A look at the effective electron mass and heat capacity at 300 K of crystals that contain boron

What follows is a table of effective electron mass and heat capacity at 300 K for 9 crystals that contain boron, all of it calculated with PBEsol in VASP 6.6.1.

| crystal | structure | electron mass (mₑ) | isobaric heat capacity at 300 K (J/(K·mol of atoms)) |
|---|---|---|---|
| InBN2 | P-4m2 | 0.2 | 16.20 |
| B3SbAs2 | Imm2 | 0.3 | 17.78 |
| B4SbP3 | P-43m | 0.3 | 16.01 |
| Al2BAsP2 | I-4m2 | 0.3 | 20.14 |
| GaBP2 | R3m | 0.3 | 19.29 |
| BP | wurtzite | 0.3 | 14.71 |
| Al2BP3 | P3m1 | 0.3 | 19.53 |
| CuBSe2 | I-42d | 0.4 | 21.36 |
| BAsO4 | I-4 | 0.7 | 14.99 |

Of all the crystals in the table, CuBSe2 has the highest heat capacity at 300 K, 21.36 J/(K·mol of atoms). The lowest heat capacity at 300 K, 14.71 J/(K·mol of atoms), belongs to BP. Knowing the heat capacity at 300 K of a crystal in this table does not help much in guessing its effective electron mass.